For each of 7 crystals of four elements, the following table gives the density, mean nearest-neighbour distance and maximum atomic spin moment as calculated with PBEsol in VASP.

| crystal | structure | density (g/cm³) | mean nearest-neighbour distance (Å) | max. spin moment of an atom (μB) |
|---|---|---|---|---|
| Sr4MgTi3O10 | I4/mmm | 4.875 | 2.099 | 0.4 |
| LiMg2Co3O8 | R3m | 4.502 | 1.889 | 0.5 |
| MgMn4CuO8 | F-43m | 5.340 | 1.936 | 2.2 |
| CaMnZnO4 | I4mm | 4.963 | 1.896 | 2.5 |
| MgMn2GaNi4 | R-3m | 7.569 | 2.462 | 3.3 |
| Sc2FeBiO6 | R3 | 6.145 | 2.055 | 3.9 |
| DyTl2CuCl6 | Fm-3m | 5.490 | 2.678 | 4.7 |

Crystals with a larger maximum atomic spin moment tend to have a higher density as well. An exception is DyTl2CuCl6: its maximum atomic spin moment (4.7 μB) is larger than that of MgMn2GaNi4 (3.3 μB), yet its density, 5.490 g/cm³, is lower than that of MgMn2GaNi4 (7.569 g/cm³). Across the table, the density ranges from 4.502 g/cm³ for LiMg2Co3O8 to 7.569 g/cm³ for MgMn2GaNi4.